Crystals of space group Pmm2 that contain phosphorus: calculated lattice parameter a and formation energy

For this numerical experiment the lattice parameter a and formation energy of 17 crystals of space group Pmm2 that contain phosphorus were calculated with SevenNet-l3i5, using SevenNet, and the results are collected in the following table. No calculation was needed for the mean atomic mass, which is obtained directly from the chemical formula.

<table>
<tr><th>crystal</th><th>mean atomic mass (u)</th><th>a (Å)</th><th>formation energy (eV/atom)</th></tr>
<tr><td>TaWMo2P4</td><td>85.07</td><td>3.2635</td><td>-0.75</td></tr>
<tr><td>Ga2Sb2P3Cl3</td><td>58.22</td><td>3.6150</td><td>-0.23</td></tr>
<tr><td>Ta2NbPO10</td><td>46.13</td><td>3.7194</td><td>-2.29</td></tr>
<tr><td>YSc3AlInP6</td><td>45.95</td><td>3.7675</td><td>-1.00</td></tr>
<tr><td>Al3Ga3As2P4</td><td>46.99</td><td>3.9489</td><td>-0.50</td></tr>
<tr><td>Al3GaAs2P2</td><td>45.31</td><td>3.9729</td><td>-0.53</td></tr>
<tr><td>Al4As3P</td><td>45.46</td><td>4.0059</td><td>-0.54</td></tr>
<tr><td>Al4SbAsP2</td><td>45.82</td><td>4.0411</td><td>-0.45</td></tr>
<tr><td>Al5InAs4P2</td><td>50.95</td><td>4.0481</td><td>-0.49</td></tr>
<tr><td>Ga4SbAsP2</td><td>67.19</td><td>4.0515</td><td>-0.30</td></tr>
<tr><td>AlBiAsP</td><td>85.46</td><td>4.1073</td><td>-0.11</td></tr>
<tr><td>AlInAsP</td><td>61.92</td><td>4.1141</td><td>-0.40</td></tr>
<tr><td>Al2In2As3P</td><td>67.42</td><td>4.1621</td><td>-0.38</td></tr>
<tr><td>GaInSbP</td><td>84.32</td><td>4.2076</td><td>-0.20</td></tr>
<tr><td>In3As2P</td><td>87.55</td><td>4.3195</td><td>-0.24</td></tr>
<tr><td>In3SbAsP</td><td>95.35</td><td>4.4076</td><td>-0.19</td></tr>
<tr><td>Ta2NbPSe10</td><td>91.11</td><td>4.7675</td><td>-0.28</td></tr>
</table>

Crystals with a higher formation energy tend to have a larger lattice parameter a as well, although the trend is not strict. An exception to the trend appears when Ga2Sb2P3Cl3 is compared with Al5InAs4P2. The formation energy of Ga2Sb2P3Cl3, -0.23 eV/atom, is higher than that of Al5InAs4P2, -0.49 eV/atom, and still its lattice parameter a is smaller, 3.6150 Å against 4.0481 Å. Of all the crystals listed, Ta2NbPSe10 shows the largest lattice parameter a (4.7675 Å) and TaWMo2P4 the smallest (3.2635 Å).